Computed minimum direct gap, effective electron mass and effective hole mass for crystals of space group Fm-3m

We calculated the minimum direct gap, effective electron mass and effective hole mass of 15 crystals of space group Fm-3m. The calculations used mBJ and were run in VASP. Relaxation of the structures was done earlier, with r2SCAN.

| crystal | minimum direct gap (eV) | electron mass (mₑ) | hole mass (mₑ) |
|---|---|---|---|
| Cs3Bi | 1.46 | 0.20 | 0.91 |
| Sr6BiSbN2 | 0.85 | 0.27 | 0.30 |
| Sr6BiAsN2 | 1.01 | 0.30 | 0.32 |
| ZrHfPb2O6 | 3.57 | 0.34 | 0.60 |
| ZrSnPb2O6 | 3.70 | 0.34 | 0.66 |
| Cs3As | 1.69 | 0.44 | 1.02 |
| Tl2AgBiCl6 | 3.48 | 0.48 | 0.47 |
| Cs3Sb | 1.72 | 0.48 | 0.98 |
| Cs2AgBiCl6 | 3.50 | 0.49 | 0.50 |
| Rb2AgBiCl6 | 3.52 | 0.50 | 0.48 |
| WPb3O6 | 1.31 | 0.51 | 0.33 |
| Ca2ZrHfO6 | 4.62 | 0.65 | 1.60 |
| Tl2SnCl6 | 3.56 | 0.65 | 1.29 |
| Rb2KInF6 | 8.91 | 0.81 | 3.00 |
| Sr2TaInO6 | 5.59 | 1.93 | 1.52 |

In general, a larger minimum direct gap goes with a larger effective hole mass. Compare ZrHfPb2O6 with Cs3As. The minimum direct gap is 3.57 eV for ZrHfPb2O6 and 1.69 eV for Cs3As. The effective hole mass is 0.60 mₑ for ZrHfPb2O6 and 1.02 mₑ for Cs3As, so it is smaller for the crystal with the larger minimum direct gap. The largest minimum direct gap belongs to Rb2KInF6, at 8.91 eV. The smallest belongs to Sr6BiSbN2, at 0.85 eV.